### Comparison of lattice parameter a, maximum zone-centre phonon frequency without LO shift and formation energy across crystals of the Cu3Au type that contain iron

Listed below are the lattice parameter a, maximum zone-centre phonon frequency without LO shift and formation energy of 6 crystals of the Cu3Au type that contain iron. None of the values is taken from experiment: each was calculated with SevenNet-l3i5, with SevenNet 0.13.0 used for the runs.

| crystal | a (Å) | max. phonon at Γ, no LO shift (cm⁻¹) | formation energy (eV/atom) |
|---|---|---|---|
| AlFe3 | 3.647 | 351.2 | -0.2620 |
| Fe3Ge | 3.658 | 197.4 | -0.1743 |
| GaFe3 | 3.654 | 251.0 | -0.2053 |
| Fe3Sb | 3.792 | 227.3 | 0.0877 |
| FePd3 | 3.898 | 214.0 | -0.1323 |
| Fe3Si | 3.546 | 330.2 | -0.3528 |

The maximum zone-centre phonon frequency without LO shift ranges from 197.4 cm⁻¹ for Fe3Ge to 351.2 cm⁻¹ for AlFe3. Crystals with a larger lattice parameter a are generally found to have a lower maximum zone-centre phonon frequency without LO shift, although the trend is not followed in every case. An exception to this is found in AlFe3 and Fe3Si. The lattice parameter a of AlFe3 is larger (3.647 Å against 3.546 Å), yet its maximum zone-centre phonon frequency without LO shift is higher, at 351.2 cm⁻¹ compared with 330.2 cm⁻¹. A similar lattice parameter a does not guarantee a similar maximum zone-centre phonon frequency without LO shift. For AlFe3 and GaFe3, the lattice parameter a is 3.647 Å and 3.654 Å, but the maximum zone-centre phonon frequency without LO shift is 351.2 cm⁻¹ and 251.0 cm⁻¹.